### Volume per atom and density of states near the Fermi level of crystals that contain lanthanum, as calculated

For 16 crystals that contain lanthanum we calculated the volume per atom and density of states near the Fermi level with r2SCAN+rVV10 in VASP, and the table collects the results.

| crystal | structure | volume per atom (Å³) | DOS within 0.2 eV of the Fermi level (states/eV per atom) |
|---|---|---|---|
| LaB6 | Pm-3m | 10.193 | 0.123 |
| LaC6 | Pm-3m | 10.408 | 0.350 |
| LaTiO3 | cubic perovskite | 12.107 | 0.401 |
| La2WMoN6 | Pmm2 | 13.248 | 0.079 |
| LaRh3B | Pm-3m | 15.364 | 0.709 |
| LaInN2 | P4/mmm | 15.886 | 0.263 |
| CaLa2BiO6 | R-3 | 15.921 | 0.480 |
| LaNi2Ge2 | I4/mmm | 17.182 | 0.734 |
| LaRh2Ge2 | I4/mmm | 18.548 | 0.492 |
| LaPd2Ge2 | I4/mmm | 19.313 | 0.507 |
| La2AlGa3Ni2 | Amm2 | 19.739 | 0.614 |
| LaAl3Au | I4mm | 20.649 | 0.237 |
| LaSe | rock salt | 28.129 | 0.590 |
| LaFeTe3 | cubic perovskite | 28.571 | 1.190 |
| LaCd | CsCl type | 29.932 | 1.305 |
| RbLi4La | P6/mmm | 36.721 | 0.790 |

The density of states near the Fermi level and the volume per atom mostly go up together here. Where the density of states near the Fermi level is higher, the volume per atom is usually larger too. Not every pair fits. For LaRh3B the density of states near the Fermi level is 0.709 states/eV per atom and for LaAl3Au it is 0.237 states/eV per atom, so LaRh3B is ahead there. Its volume per atom, however, is smaller: 15.364 Å³ for LaRh3B, 20.649 Å³ for LaAl3Au. The volume per atom spans from 10.193 Å³ for LaB6 up to 36.721 Å³ for RbLi4La.